The table below lists the density, transverse speed of sound, longitudinal speed of sound and mean nearest-neighbour distance of 9 crystals of space group Cmme, all calculated with PET-MAD-S 1.6 in UPET.

| crystal | density (g/cm³) | transverse speed of sound (km/s) | longitudinal speed of sound (km/s) | mean nearest-neighbour distance (Å) |
|---|---|---|---|---|
| SnBi2Se4 | 6.91 | 1.881 | 3.4 | 2.93 |
| NbMo | 9.28 | 2.507 | 4.9 | 2.73 |
| TaWMo4 | 12.84 | 2.750 | 4.9 | 2.73 |
| VMoGe4 | 8.25 | 4.007 | 6.3 | 2.65 |
| WSiGe | 11.09 | 3.729 | 6.0 | 2.61 |
| WMoSi4 | 8.16 | 4.650 | 7.3 | 2.58 |
| ZrAl4Cu | 4.22 | 2.100 | 5.2 | 2.58 |
| Al4CuW | 6.11 | 1.873 | 4.6 | 2.57 |
| TiAl4Cu | 3.80 | 2.484 | 5.8 | 2.56 |

Of the crystals in the table, WMoSi4 had the highest longitudinal speed of sound (7.3 km/s) and SnBi2Se4 the lowest longitudinal speed of sound (3.4 km/s). Crystals with a higher longitudinal speed of sound mostly had a higher transverse speed of sound as well. One case ran the other way: TiAl4Cu, with the higher longitudinal speed of sound (5.8 km/s against 4.9 km/s for TaWMo4), had a transverse speed of sound of 2.484 km/s, lower than the 2.750 km/s of TaWMo4.